We calculate the density, volume per atom and formation energy of 16 crystals of space group Pm. We use PBE+D3(BJ) and run the calculations in GPAW. The table below shows the results. The formula fixes the mean atomic mass. The calculations do not produce it.

```
crystal      density (g/cm³)  mean atomic mass (u)  volume per atom (Å³)  formation energy (eV/atom)
ReTeSe                  9.84                130.93                 22.10                     -0.1071
WAsBr                   9.24                112.89                 20.29                      0.0012
Re4Te3S5                9.06                107.33                 19.68                     -0.2551
W3MoSe8                 8.73                106.60                 20.27                     -0.4851
HfPtSe2S2               7.86                 99.27                 20.97                     -0.8908
Re2Mo2Se3S5             7.46                 80.13                 17.83                     -0.6016
HfTiTe2Se2              7.18                106.58                 24.66                     -0.9839
W2Sn2Se5S3              6.97                 91.34                 21.75                     -0.2992
TiReSe2S2               6.70                 76.02                 18.86                     -0.7296
InSb3Te5Se              6.62                119.71                 30.02                     -0.1826
InSb3Te4Se2             6.53                114.84                 29.21                     -0.2061
GeSnSe3S                5.53                 76.72                 23.04                     -0.2888
Hf2TiSnS8               5.11                 65.00                 21.14                     -1.3073
AlInTeSe                4.91                 87.09                 29.45                     -0.4147
ZrTi2SnS8               3.84                 46.85                 20.28                     -1.2302
Li2PH2Cl                1.70                 13.72                 13.41                     -0.6764
```

The mean atomic mass and the density tend to rise together. A higher mean atomic mass usually goes with a higher density. An exception is InSb3Te5Se against HfPtSe2S2: InSb3Te5Se has the higher mean atomic mass of the two (119.71 u against 99.27 u), yet its density of 6.62 g/cm³ is lower than that of HfPtSe2S2 (7.86 g/cm³).

Compare the volumes per atom: 30.02 Å³ for InSb3Te5Se and 20.97 Å³ for HfPtSe2S2. The extra room in InSb3Te5Se more than offsets its heavier atoms. That is why InSb3Te5Se is the less dense crystal. InSb3Te4Se2 and Re2Mo2Se3S5 also break the trend. InSb3Te4Se2 has the higher mean atomic mass, 114.84 u against 80.13 u. Yet its density is lower than that of Re2Mo2Se3S5, 6.53 g/cm³ against 7.46 g/cm³. Why is InSb3Te4Se2 less dense than Re2Mo2Se3S5 when its atoms are heavier? The volume per atom of InSb3Te4Se2 is 29.21 Å³, while that of Re2Mo2Se3S5 is 17.83 Å³. Since density is mass divided by volume per atom, this larger volume outweighs the larger mass.